## Density and formation energy in crystals of space group R3m that contain arsenic

Calculations with PBE+D3 in CP2K gave the density and formation energy of 11 crystals of space group R3m that contain arsenic. The table shows the results.

| crystal | density (g/cm³) | formation energy (eV/atom) |
|---|---|---|
| GaBSbAs | 5.505 | 0.06 |
| Ga2AsN | 5.513 | -0.12 |
| AlInSbAs | 4.792 | -0.18 |
| Al3GaSb2As2 | 4.260 | -0.26 |
| Al2Ga3Sb3As2 | 4.788 | -0.26 |
| Ga4InAs5 | 5.211 | -0.31 |
| Al2In3As4P | 4.651 | -0.34 |
| AlGa4As5 | 4.851 | -0.38 |
| Al5In2As5P2 | 3.965 | -0.44 |
| Al5Ga2As5P2 | 3.750 | -0.50 |
| Al3GaAs2P2 | 3.441 | -0.53 |

Of all crystals here, Ga2AsN has the highest density, with 5.513 g/cm³. At the other end is Al3GaAs2P2, with 3.441 g/cm³. There is a trend between the formation energy and the density. Crystals with a higher formation energy mostly show a higher density. Al3GaSb2As2 and AlGa4As5 break the pattern. The formation energy is -0.26 eV/atom for Al3GaSb2As2 and -0.38 eV/atom for AlGa4As5. The density is 4.260 g/cm³ for Al3GaSb2As2 and 4.851 g/cm³ for AlGa4As5, so that of Al3GaSb2As2 is lower.